The elastic constant C12, minimum optical phonon frequency and elastic constant C33 of 6 crystals of space group P3m1 that contain phosphorus are given below. Each value is a calculated result. The calculations used r2SCAN in the unnamed code.

```
crystal	C12 (GPa)	min. optical phonon at Γ (cm⁻¹)	C33 (GPa)
B2PN	103.70	286.31	678.46
Al2PN	75.29	159.07	276.92
Ga2PN	81.02	95.96	271.61
Al3As2P	49.46	73.21	162.09
GaIn5SbP5	45.86	27.32	132.39
In4SbAs2P	40.68	31.36	111.33
```

The elastic constant C12 mostly grows with the elastic constant C33. A few crystals may break this pattern. Al2PN and Ga2PN go against this tendency. Al2PN has the higher elastic constant C33, 276.92 GPa against 271.61 GPa. Yet its elastic constant C12 is lower, 75.29 GPa against 81.02 GPa. B2PN has the highest elastic constant C12 in the table, at 103.70 GPa. In4SbAs2P has the lowest, at 40.68 GPa.